Crystals of three elements: computed density, Young's modulus and density of states near the Fermi level

For 12 crystals of three elements, the density, Young's modulus and density of states near the Fermi level were computed with PBEsol in VASP. The table shows them.

| crystal | structure | density (g/cm³) | Young's modulus (GPa) | DOS within 0.2 eV of the Fermi level (states/eV per atom) |
|---|---|---|---|---|
| Ta3WC4 | Pm-3m | 14.91 | 586 | 0.3 |
| NbIrRu2 | P4/mmm | 14.07 | 426 | 0.9 |
| Ti2PtMo | Heusler | 10.73 | 251 | 0.4 |
| Co3Ni2Ru | Pmmm | 10.01 | 283 | 1.3 |
| MoPbO3 | cubic perovskite | 9.29 | 154 | 0.4 |
| CdNi3N | Pm-3m | 9.14 | 211 | 0.7 |
| TiInAg2 | Heusler | 8.97 | 76 | 0.6 |
| BaAuP | P6_3/mmc | 8.17 | 93 | 0.2 |
| AlNi2Cu | P4/mmm | 7.73 | 234 | 0.3 |
| MgInNi2 | Heusler | 7.51 | 116 | 0.6 |
| Ga2CO | P3m1 | 5.64 | 159 | 0.1 |
| Ga2PN | R3m | 4.93 | 146 | 0.1 |

The Young's modulus is highest for Ta3WC4 (586 GPa) and lowest for TiInAg2 (76 GPa). On the whole, the Young's modulus is higher where the density is higher. An exception is TiInAg2: its density is higher than that of Ga2CO (8.97 g/cm³ against 5.64 g/cm³), yet its Young's modulus is lower (76 GPa against 159 GPa).